Change in volume per atom, substitution energy and distance to the site's neighbours across point defects in crystals that contain rhodium

The table lists change in volume per atom, substitution energy and distance to the site's neighbours for 12 point defects in crystals that contain rhodium. All values were calculated with MACE-MPA-0 in MACE.

| crystal | crystal structure | defect | change in volume (%) | substitution energy (eV) | mean distance to neighbours (Å) |
|---|---|---|---|---|---|
| AlRh | CsCl type | Fe-doped, cell of 32 atoms | -0.79 | 1.48 | 2.5312 |
| MgRh6P4 | P-6m2 | As-doped, cell of 33 atoms | 0.88 | 0.60 | 2.5516 |
| Zr2Rh2BiSb | R3m | Se-doped, cell of 24 atoms | -1.23 | 0.28 | 2.7398 |
| Rh | fcc | Cd-doped, cell of 27 atoms | 0.92 | 0.51 | 2.7581 |
| Rh2Sn | Pnma | Ga-doped, cell of 24 atoms | -1.44 | -0.12 | 2.6966 |
| Al6CoRh2Ru3 | Cmmm | Pt-doped, cell of 48 atoms | 0.67 | -1.29 | 2.6591 |
| Al2CoRh | P4/mmm | Cu-doped, cell of 32 atoms | -0.32 | 1.73 | 2.5396 |
| AlAgRhRu | F-43m | Mn-doped, cell of 32 atoms | 0.41 | -0.69 | 2.7114 |
| HfRh3 | Cu3Au type | Sc-doped, cell of 32 atoms | -0.19 | 0.67 | 2.7935 |
| Ti2Al2RhRu3 | P4/mmm | Mn-doped, cell of 32 atoms | -0.53 | 1.11 | 2.8167 |
| YRh2Si2 | I4/mmm | Pt-doped, cell of 25 atoms | 0.20 | 0.19 | 2.4567 |
| Li8AlGa3Rh4 | P-43m | Hg-doped, cell of 32 atoms | 2.19 | 1.05 | 2.7256 |

The change in volume per atom ranges from -1.44 % for Ga-doped Rh2Sn to 2.19 % for Hg-doped Li8AlGa3Rh4. Is change in volume per atom related to substitution energy in this table? Not in any clear way.